### Results for germanium-doped crystals that contain arsenic: distance to the site's neighbours and change in volume per atom

In this round I calculated distance to the site's neighbours and change in volume per atom for 14 germanium-doped crystals that contain arsenic using the unnamed code with PBE, and I list the values here.

\begin{tabular}{lrrrr}
\hline
crystal & crystal structure & defect & mean distance to neighbours (Å) & change in volume (\%) \\
\hline
Rb3As & P6\_3/mmc & Ge-doped, cell of 24 atoms & 3.8904 & 2.221 \\
AlGaAsN & P3m1 & Ge-doped, cell of 36 atoms & 2.4770 & 1.139 \\
Ga2AsP & C2 & Ge-doped, cell of 36 atoms & 2.4496 & 0.832 \\
Al3GaInAs5 & R3m & Ge-doped, cell of 40 atoms & 2.5661 & 0.787 \\
Ga4As3P & R3m & Ge-doped, −0.5\% biaxial strain in the (0001) plane, cell of 32 atoms & 2.4744 & 0.590 \\
AlGa3In2As6 & P3m1 & Ge-doped, cell of 48 atoms & 2.5695 & 0.463 \\
Al3As2P & Imm2 & Ge-doped, cell of 30 atoms & 2.4694 & 0.380 \\
Al7As5P2 & R3m & Ge-doped, cell of 42 atoms & 2.4710 & 0.258 \\
Al2AsP & Cm & Ge-doped, cell of 48 atoms & 2.4744 & 0.235 \\
Al6GaAs2P5 & R3m & Ge-doped, cell of 42 atoms & 2.4602 & 0.220 \\
In6SbAs5 & Pm & Ge-doped, cell of 24 atoms & 2.6502 & 0.101 \\
GaAs & zinc blende & Ge-doped, cell of 32 atoms & 2.4509 & 0.100 \\
Mg6BiSbAs2 & Fmm2 & Ge-doped, cell of 50 atoms & 2.6719 & -0.081 \\
In3SbAs2 & Pm & Ge-doped, cell of 24 atoms & 2.6669 & -1.748 \\
\hline
\end{tabular}

I find the largest distance to the site's neighbours for Ge-doped Rb3As, at 3.8904 Å, and the smallest distance to the site's neighbours for Ge-doped Ga2AsP, at 2.4496 Å. I looked for a trend between distance to the site's neighbours and change in volume per atom but found none that is clear in these data. Although Ge-doped In6SbAs5 (2.6502 Å) and Ge-doped In3SbAs2 (2.6669 Å) are nearly equal in distance to the site's neighbours, they differ clearly in change in volume per atom, with 0.101 % and -1.748 % respectively.